Calculated values: minimum direct gaps of crystals of space group Pnma

Below are 11 crystals of space group Pnma with their minimum direct gaps. The values come from calculations with LDA, run in VASP. Before these calculations, all crystal structures had been relaxed with r2SCAN. Unlike the other values, the mean atomic mass follows directly from the formula.

```
crystal  minimum direct gap (eV)  mean atomic mass (u)
TlPbBr3                     2.59                 130.3
Lu3NbO7                     2.82                  66.3
LuTa3O9                     2.68                  66.3
YTa3O9                      2.71                  59.7
ScTa3O9                     2.63                  56.3
SrZrO3                      3.67                  45.4
Ca2SiO4                     4.18                  24.6
NaMgF3                      6.80                  20.9
Na3PO4                      3.74                  20.5
Li3PO4                      5.86                  14.5
CaH2                        3.45                  14.0
```

- Of these crystals, NaMgF3 has the largest minimum direct gap, at 6.80 eV. TlPbBr3 has the smallest minimum direct gap, at 2.59 eV.
- Where the mean atomic mass is higher, the minimum direct gap is mostly smaller.
- Not every pair fits. For Ca2SiO4 the mean atomic mass is 24.6 u, for CaH2 it is 14.0 u, so Ca2SiO4 has the higher mean atomic mass. Its minimum direct gap, 4.18 eV, is still larger than that of CaH2, 3.45 eV.
- NaMgF3 and Na3PO4 nearly match in mean atomic mass, at 20.9 u and 20.5 u. They differ clearly in minimum direct gap, at 6.80 eV and 3.74 eV.
- Crystals that contain tantalum, 3 of them, have a mean minimum direct gap of 2.67 eV. The remaining ones have a mean of 4.14 eV.